The volume per atom and density of crystals of space group Imm2 from calculation

Using MACE and MACE-MPA-0, we determined the volume per atom and density of 11 crystals of space group Imm2. The table summarizes these results. The mean atomic mass was not a result of the calculations but followed from the chemical formula.

| crystal | mean atomic mass (u) | volume per atom (Å³) | density (g/cm³) |
|---|---|---|---|
| Ga3AsN2 | 52.02 | 14.986 | 5.76 |
| TiSnAs2Te2 | 95.27 | 25.075 | 6.31 |
| Al2GaN3 | 27.62 | 10.984 | 4.18 |
| MgZn3CoO5 | 35.94 | 10.094 | 5.91 |
| Ca3ZnO4 | 31.20 | 15.682 | 3.30 |
| Ge5C | 62.53 | 18.687 | 5.56 |
| ZnHg2Te3 | 141.56 | 34.468 | 6.82 |
| SiC | 20.05 | 11.411 | 2.92 |
| LuAlGaN3 | 52.28 | 10.551 | 8.23 |
| LaTiAl2O6 | 33.67 | 10.349 | 5.40 |
| TiVMoN3 | 39.46 | 9.413 | 6.96 |

A higher density was, as a rule, accompanied by a higher mean atomic mass. The comparison of TiVMoN3 with Ge5C ran counter to this: a density of 6.96 g/cm³ against 5.56 g/cm³ came with a mean atomic mass of 39.46 u against 62.53 u, so the mean atomic mass of TiVMoN3 was lower. Density is the mean atomic mass divided by the volume per atom. For Ge5C, the volume per atom of 18.687 Å³, against 9.413 Å³ for TiVMoN3, was large enough to make it the less dense crystal even though its atoms were heavier. LuAlGaN3 and TiSnAs2Te2 also departed from the trend. Although the density of LuAlGaN3 (8.23 g/cm³) was higher than that of TiSnAs2Te2 (6.31 g/cm³), the mean atomic mass of LuAlGaN3 was lower, at 52.28 u compared with 95.27 u. TiSnAs2Te2 had heavier atoms than LuAlGaN3 but was nevertheless less dense. The reason was the volume per atom, which was 25.075 Å³ for TiSnAs2Te2 and 10.551 Å³ for LuAlGaN3. Density being mean atomic mass over volume per atom, the larger volume outweighed the heavier atoms.